Band gap and surface energy for films that contain fluorine

This table gives the band gap and surface energy of 6 films that contain fluorine. Every value was computed with AM05 using SIESTA 5.4.2.

| crystal | crystal structure | film | band gap (eV) | surface energy (J/m²) |
|---|---|---|---|---|
| Cd2NF(11-20) | R-3m | 6.9 Å | 0.0 | 1.09 |
| SrZnNF(100) | P4/nmm | 7.3 Å | 1.2 | 0.87 |
| ZrNF(110) | half-Heusler | 7.3 Å | 3.2 | 0.77 |
| BaIF(100) | P4/nmm | 9.2 Å | 4.3 | 0.34 |
| PbF2(001) | Pnma | 11.7 Å | 4.3 | 0.24 |
| MgF2(110) | rutile | 9.8 Å | 5.7 | 0.69 |

Among all entries, Cd2NF(11-20) shows the highest surface energy (1.09 J/m²) and PbF2(001) the lowest (0.24 J/m²). Sorting by band gap shows a tendency: the larger the band gap, the lower the surface energy, with some departures.

MgF2(110) and PbF2(001) run against this tendency: MgF2(110) has the larger band gap of the two (5.7 eV against 4.3 eV), yet its surface energy is higher (0.69 J/m² against 0.24 J/m²). Mean surface energy: 0.91 J/m² for the 3 crystals that contain nitrogen, 0.42 J/m² for the others.